Minimum optical phonon frequency, electronic permittivity and effective electron mass of crystals of space group I-4

For 8 crystals of space group I-4, minimum optical phonon frequency, electronic permittivity and effective electron mass were computed. The method was r2SCAN, and the program was the unnamed code. The table shows the results.

```
crystal    min. optical phonon at Γ (cm⁻¹)  electronic relative permittivity  electron mass (mₑ)
CuAg2PS4                             17.13                             7.351                 0.2
In2CdTe4                             46.74                             8.202                 0.1
Na2CuPS4                             54.07                             4.975                 1.7
Zn4BeSe5                             82.95                             6.232                 0.2
Li2CuPS4                             90.01                             5.214                 1.3
Li2BeSnS4                           127.14                             4.722                 0.5
SiGe5N8                             162.85                             5.127                 0.3
ZnBeGe2N4                           201.93                             5.289                 0.3
```

Sorted by electronic permittivity, the crystals show a mostly falling effective electron mass. A crystal with a higher electronic permittivity usually has a smaller effective electron mass. Na2CuPS4 and Li2BeSnS4 break the trend. The electronic permittivity is higher for Na2CuPS4 (4.975) than for Li2BeSnS4 (4.722). The effective electron mass is larger for Na2CuPS4 (1.7 mₑ) than for Li2BeSnS4 (0.5 mₑ). For Li2CuPS4 and ZnBeGe2N4, the electronic permittivity is close: 5.214 and 5.289. The effective electron mass, however, is 1.3 mₑ for Li2CuPS4 and 0.3 mₑ for ZnBeGe2N4. In2CdTe4 has the highest electronic permittivity in the table, 8.202. The lowest electronic permittivity belongs to Li2BeSnS4, with 4.722.